We ran PBEsol+D3(BJ) calculations in GPAW 26.7.0 for 12 crystals of the Cu3Au type. The table gives the resulting density and volume per atom for each of them.

| crystal | density (g/cm³) | volume per atom (Å³) |
|---|---|---|
| ScGa3 | 6.68 | 15.80 |
| InAg3 | 10.76 | 16.92 |
| CuAu3 | 17.66 | 15.38 |
| CoPd3 | 11.79 | 13.32 |
| ScAl3 | 3.21 | 16.26 |
| Co3W | 13.69 | 10.94 |
| In3Sb | 7.77 | 24.92 |
| Au3Pd | 18.04 | 16.05 |
| Ni3Pt | 13.43 | 11.47 |
| Cu3Pd | 10.42 | 11.83 |
| Ni3Si | 8.30 | 10.21 |
| Ni3Ge | 9.60 | 10.75 |

Au3Pd has the highest density of all entries (18.04 g/cm³), while ScAl3 has the lowest (3.21 g/cm³). The density does not follow the volume per atom in any clear way in this set. The density follows from two numbers: the mean atomic mass in u and the volume per atom in Å³. Their ratio, times 1.6605, gives the density in g/cm³. Although ScGa3 and Au3Pd are close in volume per atom, at 15.80 Å³ and 16.05 Å³, their density is quite different (6.68 g/cm³ and 18.04 g/cm³).